**Summary of band gap and lattice parameter a for crystals of space group P-43m**

Calculations with SCAN+rVV10, carried out in VASP 6.6.1, provide the band gap and lattice parameter a of the 10 crystals of space group P-43m listed below. The mean atomic mass listed in the table is obtained from the formula and not from the calculations.

```json
[
  {"crystal": "Li8Al3GaRh4", "band gap (eV)": 0.00, "mean atomic mass (u)": 38.6, "a (Å)": 5.907},
  {"crystal": "In4BiAs3", "band gap (eV)": 0.00, "mean atomic mass (u)": 111.6, "a (Å)": 6.225},
  {"crystal": "ZnHg3S4", "band gap (eV)": 0.28, "mean atomic mass (u)": 99.4, "a (Å)": 5.750},
  {"crystal": "Ga3InAs4", "band gap (eV)": 0.36, "mean atomic mass (u)": 78.0, "a (Å)": 5.760},
  {"crystal": "Al3GaSb4", "band gap (eV)": 0.57, "mean atomic mass (u)": 79.7, "a (Å)": 6.148},
  {"crystal": "Cd4TeS3", "band gap (eV)": 1.06, "mean atomic mass (u)": 84.2, "a (Å)": 6.017},
  {"crystal": "ScIn3N4", "band gap (eV)": 1.38, "mean atomic mass (u)": 55.7, "a (Å)": 4.953},
  {"crystal": "GaAl3As4", "band gap (eV)": 1.39, "mean atomic mass (u)": 56.3, "a (Å)": 5.661},
  {"crystal": "Zn3HgS4", "band gap (eV)": 1.69, "mean atomic mass (u)": 65.6, "a (Å)": 5.482},
  {"crystal": "CaHF", "band gap (eV)": 4.09, "mean atomic mass (u)": 20.0, "a (Å)": 5.422}
]
```

In general, crystals with a larger lattice parameter a have a smaller band gap, although the relation is not strict. The tendency is not followed by Cd4TeS3 and ZnHg3S4. Here Cd4TeS3 has the larger lattice parameter a, 6.017 Å compared with 5.750 Å, while its band gap of 1.06 eV is larger than the value of 0.28 eV for ZnHg3S4. The results for Al3GaSb4 and Li8Al3GaRh4 do not follow the tendency either. Al3GaSb4 shows the larger lattice parameter a of the two (6.148 Å compared with 5.907 Å), whereas its band gap, at 0.57 eV, is larger than the value of 0.00 eV obtained for Li8Al3GaRh4.